### Maximum zone-centre phonon frequency without LO shift, bulk modulus and shear modulus for a set of crystals that contain hafnium

Below are 17 crystals that contain hafnium with their maximum zone-centre phonon frequency without LO shift, bulk modulus and shear modulus. Each value was calculated in VASP with PBE+D3(BJ).

| crystal | structure | max. phonon at Γ, no LO shift (cm⁻¹) | bulk modulus (GPa) | shear modulus (GPa) |
|---|---|---|---|---|
| HfTiN2Cl2 | Pmm2 | 701.55 | 46 | 34.3 |
| ZrHfI2N2 | R3m | 596.16 | 54 | 27.3 |
| HfNbS4 | P2/m | 363.17 | 46 | 35.8 |
| ZrHfP2Cl2 | Pm | 353.39 | 33 | 21.6 |
| Hf2PtSnS8 | P2/m | 335.27 | 41 | 28.6 |
| Hf2PS2Cl | Pm | 333.58 | 35 | 24.4 |
| HfS2 | P6_3mc | 333.22 | 40 | 24.4 |
| Hf2SeS3 | P3m1 | 325.79 | 39 | 28.2 |
| HfPtSe2S2 | P2/m | 320.03 | 38 | 21.9 |
| ZrHfSeS3 | Pm | 316.82 | 38 | 27.4 |
| HfPI | P3m1 | 306.08 | 33 | 24.8 |
| Hf2Se3S | P3m1 | 302.65 | 38 | 27.3 |
| Hf3Se5S | P3m1 | 302.45 | 38 | 27.3 |
| ZrHfSe3S | Pm | 299.28 | 37 | 26.7 |
| HfTiAs2Br2 | Pm | 291.67 | 33 | 22.2 |
| ZrHf2Se6 | P-31m | 231.07 | 37 | 27.1 |
| HfAsI | P3m1 | 214.34 | 32 | 23.8 |

Sorting by maximum zone-centre phonon frequency without LO shift roughly sorts by bulk modulus too. Crystals with a higher maximum zone-centre phonon frequency without LO shift mostly have a higher bulk modulus. One exception is ZrHfP2Cl2. It has a higher maximum zone-centre phonon frequency without LO shift than Hf2Se3S (353.39 cm⁻¹ against 302.65 cm⁻¹), but its bulk modulus is lower (33 GPa against 38 GPa). Hf2PS2Cl and Hf3Se5S also break the trend. Maximum zone-centre phonon frequency without LO shift: 333.58 cm⁻¹ for Hf2PS2Cl, 302.45 cm⁻¹ for Hf3Se5S. Bulk modulus: 35 GPa for Hf2PS2Cl, 38 GPa for Hf3Se5S. So Hf2PS2Cl has the higher maximum zone-centre phonon frequency without LO shift but the lower bulk modulus. Mean maximum zone-centre phonon frequency without LO shift: 462.84 cm⁻¹ for the 3 crystals that contain chlorine, 324.14 cm⁻¹ for the others. HfTiN2Cl2 has the highest maximum zone-centre phonon frequency without LO shift in the table, 701.55 cm⁻¹. HfAsI has the lowest maximum zone-centre phonon frequency without LO shift, 214.34 cm⁻¹. The calculations cannot tell whether each crystal can be made. Some of them are known only from calculations.